Calculated mean nearest-neighbour distance, band gap and effective hole mass for crystals of three elements

Listed below are 10 crystals of three elements together with their mean nearest-neighbour distance, band gap and effective hole mass. The values come from r2SCAN calculations performed in the unnamed plane-wave code. Unlike the other columns, the mean atomic mass is obtained from the formula rather than from the calculations.

```
crystal      structure  mean nearest-neighbour distance (Å)  mean atomic mass (u)  band gap (eV)  hole mass (mₑ)
Y3GaN4           P-43m                                 2.12                  49.1          0.765             1.5
Sc4AlN5         I4/mmm                                 2.14                  27.7          0.435             0.4
Si4PbC5            R3m                                 1.90                  38.0          0.539             0.6
Zr2SO3          Pmn2_1                                 2.24                  43.8          1.472             1.3
Cd2SeS             R3m                                 2.57                  84.0          1.176             0.3
Sn2As2O7         Fd-3m                                 2.08                  45.4          2.676             3.0
In3As2P         Cmc2_1                                 2.59                  87.5          0.449             0.1
Al5InP6             Cm                                 2.38                  36.3          1.734             0.4
YTaO4             P2/c                                 1.97                  55.6          4.589             1.9
ScPdSb    half-Heusler                                 2.75                  91.0          0.333             0.3
```

Among the crystals listed, YTaO4 has the largest band gap, at 4.589 eV, while ScPdSb has the smallest, at 0.333 eV. There is a general tendency for the band gap to increase along with the effective hole mass, with some departures from it. The trend does not hold for Y3GaN4 and Al5InP6. Although the effective hole mass of Y3GaN4 is larger (1.5 mₑ compared with 0.4 mₑ), its band gap of 0.765 eV is smaller than the 1.734 eV of Al5InP6. Another exception concerns Sc4AlN5 and Cd2SeS. Although the effective hole mass of Sc4AlN5 (0.4 mₑ) is larger than that of Cd2SeS (0.3 mₑ), the band gap of Sc4AlN5 (0.435 eV) is smaller than that of Cd2SeS (1.176 eV). Of the crystals in the table, 3 contain oxygen. Their mean band gap is 2.912 eV, while that of the rest is 0.776 eV.